We calculated substitution energy and density of states near the Fermi level for 15 antimony-doped crystals with HSE06, running the unnamed code. The values follow.

<table>
<tr><th>crystal</th><th>crystal structure</th><th>defect</th><th>substitution energy (eV)</th><th>DOS within 0.4 eV of the Fermi level (states/eV per atom)</th></tr>
<tr><td>Nb3Sn</td><td>Pm-3n</td><td>Sb-doped, cell of 32 atoms</td><td>-0.72</td><td>0.93</td></tr>
<tr><td>Hf3Si2</td><td>P4/mbm</td><td>Sb-doped, cell of 30 atoms</td><td>0.94</td><td>0.48</td></tr>
<tr><td>Y5Si3</td><td>P6_3/mcm</td><td>Sb-doped, cell of 32 atoms</td><td>-0.80</td><td>0.45</td></tr>
<tr><td>Nb5Si3</td><td>P6_3/mcm</td><td>Sb-doped, cell of 32 atoms</td><td>1.30</td><td>0.41</td></tr>
<tr><td>Zr5Si3</td><td>P6_3/mcm</td><td>Sb-doped, cell of 48 atoms</td><td>0.37</td><td>0.38</td></tr>
<tr><td>HfCo4Ge6</td><td>I-42m</td><td>Sb-doped, cell of 33 atoms</td><td>0.90</td><td>0.37</td></tr>
<tr><td>Ag4SnBi</td><td>F-43m</td><td>Sb-doped, cell of 24 atoms</td><td>0.22</td><td>0.30</td></tr>
<tr><td>Sc2BiP</td><td>P6_3/mmc</td><td>Sb-doped, cell of 32 atoms</td><td>-0.58</td><td>0.26</td></tr>
<tr><td>WSi2</td><td>I4/mmm</td><td>Sb-doped, cell of 48 atoms</td><td>8.17</td><td>0.21</td></tr>
<tr><td>CoSi2</td><td>fluorite</td><td>Sb-doped, cell of 24 atoms</td><td>3.74</td><td>0.16</td></tr>
<tr><td>In8As5N3</td><td>I-4m2</td><td>Sb-doped, cell of 32 atoms</td><td>0.99</td><td>0.15</td></tr>
<tr><td>Nb3S4</td><td>P6_3/m</td><td>Sb-doped, cell of 28 atoms</td><td>4.37</td><td>0.14</td></tr>
<tr><td>Cu3AsSe4</td><td>I-42m</td><td>Sb-doped, cell of 32 atoms</td><td>1.29</td><td>0.13</td></tr>
<tr><td>Cu2GeS3</td><td>Imm2</td><td>Sb-doped, cell of 30 atoms</td><td>2.36</td><td>0.11</td></tr>
<tr><td>ScInTe2</td><td>R3m</td><td>Sb-doped, cell of 28 atoms</td><td>1.37</td><td>0.10</td></tr>
</table>

The highest density of states near the Fermi level is that of Sb-doped Nb3Sn, at 0.93 states/eV per atom, and the lowest is that of Sb-doped ScInTe2, at 0.10 states/eV per atom. A higher substitution energy tends to go with a lower density of states near the Fermi level, with some exceptions. Sb-doped Hf3Si2 and Sb-doped Sc2BiP go against this tendency. The substitution energy of Sb-doped Hf3Si2 is 0.94 eV and that of Sb-doped Sc2BiP is -0.58 eV, but the density of states near the Fermi level of Sb-doped Hf3Si2, 0.48 states/eV per atom, is higher than that of Sb-doped Sc2BiP, 0.26 states/eV per atom. Density of states near the Fermi level values of 0.21 states/eV per atom for Sb-doped WSi2 and 0.13 states/eV per atom for Sb-doped Cu3AsSe4 give another exception: the density of states near the Fermi level of Sb-doped WSi2 is higher, although its substitution energy is higher (8.17 eV against 1.29 eV). Averaged over the 3 crystals that contain niobium, the density of states near the Fermi level is 0.49 states/eV per atom, against 0.26 states/eV per atom for the rest. The defects are neutral, and their energies are for atoms exchanged with the pure elements.